Each of the 19 elemental crystals below was calculated with CHGNet 0.3.0 in the chgnet package, and the table gives the resulting elastic constant C12 and density.

```json
[
  {"crystal": "Au (fcc)", "C12 (GPa)": 103, "density (g/cm³)": 18.02},
  {"crystal": "Fe (bcc)", "C12 (GPa)": 108, "density (g/cm³)": 8.04},
  {"crystal": "S (Pm-3m)", "C12 (GPa)": 98, "density (g/cm³)": 3.16},
  {"crystal": "C (diamond)", "C12 (GPa)": 199, "density (g/cm³)": 3.50},
  {"crystal": "In (fcc)", "C12 (GPa)": 34, "density (g/cm³)": 6.87},
  {"crystal": "Te (Pm-3m)", "C12 (GPa)": 57, "density (g/cm³)": 6.51},
  {"crystal": "Sb (fcc)", "C12 (GPa)": 24, "density (g/cm³)": 7.36},
  {"crystal": "Sn (diamond)", "C12 (GPa)": 45, "density (g/cm³)": 5.35},
  {"crystal": "Rh (fcc)", "C12 (GPa)": 204, "density (g/cm³)": 12.01},
  {"crystal": "Ac (fcc)", "C12 (GPa)": 24, "density (g/cm³)": 8.29},
  {"crystal": "V (bcc)", "C12 (GPa)": 126, "density (g/cm³)": 6.29},
  {"crystal": "Ti (fcc)", "C12 (GPa)": 81, "density (g/cm³)": 4.56},
  {"crystal": "Ti (hcp)", "C12 (GPa)": 80, "density (g/cm³)": 4.56},
  {"crystal": "Ni (fcc)", "C12 (GPa)": 190, "density (g/cm³)": 9.07},
  {"crystal": "Ru (fcc)", "C12 (GPa)": 274, "density (g/cm³)": 12.01},
  {"crystal": "Se (Pm-3m)", "C12 (GPa)": 68, "density (g/cm³)": 6.01},
  {"crystal": "Ge (I4/mmm)", "C12 (GPa)": 62, "density (g/cm³)": 4.85},
  {"crystal": "La (hcp)", "C12 (GPa)": 28, "density (g/cm³)": 6.11},
  {"crystal": "Si (I4/mmm)", "C12 (GPa)": 51, "density (g/cm³)": 2.16}
]
```

The density is highest for Au (18.02 g/cm³) and lowest for Si (2.16 g/cm³). Knowing the density of a crystal in this set says little about its elastic constant C12.